**Computed values of shear modulus and elastic constant C13: crystals of space group R3c**

The table lists shear modulus and elastic constant C13 for 15 crystals of space group R3c, calculated with PET-OMat-S in UPET.

\begin{tabular}{lrr}
\hline
crystal & shear modulus (GPa) & C13 (GPa) \\
\hline
K3NbSe4 & 8 & 8.7 \\
Au3PS3 & 8 & 24.9 \\
AlBiO3 & 68 & 40.5 \\
AlInS3 & 35 & 46.2 \\
AlGaS3 & 38 & 50.8 \\
MnGeO3 & 90 & 80.9 \\
MgTiO3 & 74 & 83.5 \\
TiInO3 & 50 & 87.7 \\
MnSnO3 & 70 & 101.5 \\
ZnSiO3 & 136 & 108.2 \\
Zr3CN & 96 & 108.4 \\
CrInO3 & 86 & 109.1 \\
TiAlO3 & 88 & 109.7 \\
CrCoO3 & 116 & 130.0 \\
CoRuO3 & 56 & 147.7 \\
\hline
\end{tabular}

The table shows a tendency for the elastic constant C13 to be higher in crystals whose shear modulus is higher. The tendency does not hold in every case. Compare MnGeO3 and CoRuO3: the former has the higher shear modulus (90 GPa against 56 GPa), but its elastic constant C13 is lower (80.9 GPa against 147.7 GPa). Mean shear modulus: 27 GPa for the 3 crystals that contain sulfur, 78 GPa for the rest.